# Fermi velocity and density of states near the Fermi level in crystals of two elements

The table lists the calculated Fermi velocity and density of states near the Fermi level of 7 crystals of two elements, obtained with PBE in PySCF 2.15.1. The calculations use structures relaxed earlier with LDA. The mean atomic mass is not a calculated result but follows from the chemical formula.

| crystal | mean atomic mass (u) | mean Fermi velocity (×10⁵ m/s) | DOS within 0.2 eV of the Fermi level (states/eV per atom) |
|---|---|---|---|
| Al2Ru (antifluorite) | 52 | 7.8 | 0.4 |
| InPd3 (Cu3Au type) | 109 | 3.7 | 0.8 |
| LaSe (rock salt) | 109 | 8.4 | 0.5 |
| TbAs (rock salt) | 117 | 4.0 | 1.0 |
| DyAs (rock salt) | 119 | 0.7 | 3.2 |
| ErAs (rock salt) | 121 | 0.3 | 8.0 |
| MnIr (P4/mmm) | 124 | 5.4 | 0.9 |

In most cases the Fermi velocity is lower where the density of states near the Fermi level is higher. Although the density of states near the Fermi level of LaSe is higher than that of Al2Ru (0.5 states/eV per atom against 0.4 states/eV per atom), its Fermi velocity is higher (8.4 ×10⁵ m/s against 7.8 ×10⁵ m/s).